For 8 crystals of space group P-4m2, we calculated the band gaps with r2SCAN+D3(BJ)-ATM, using the unnamed plane-wave code. The results are collected in the table that follows. These calculations start from structures that had already been relaxed, using PBE rather than the method applied here. One column is different in kind: the mean atomic mass is simply worked out from the formula of each crystal.

```
crystal,band gap (eV),mean atomic mass (u)
In2SbAs,0.0,106.58
Al2SbAs,1.1,62.66
B2SbAs,1.0,54.58
ZnCdO2,0.4,52.45
Zr3HfO8,4.7,48.35
ZrHfTi2O8,2.7,41.12
HfTi3O8,2.8,37.51
MgZnO2,2.4,30.42
```

The band gap ranges from 0.0 eV for In2SbAs up to 4.7 eV for Zr3HfO8. As a rule of thumb, the band gap runs against the mean atomic mass here. A crystal whose mean atomic mass is higher mostly has a band gap that is smaller. One exception is Zr3HfO8. Its mean atomic mass of 48.35 u is higher than the 30.42 u of MgZnO2, but its band gap, at 4.7 eV, is larger than that of MgZnO2, at 2.4 eV. Another case of this kind involves Al2SbAs and ZnCdO2. With a higher mean atomic mass of 62.66 u against 52.45 u for ZnCdO2, Al2SbAs might be expected to follow the tendency, yet its band gap of 1.1 eV is larger than the 0.4 eV found for ZnCdO2.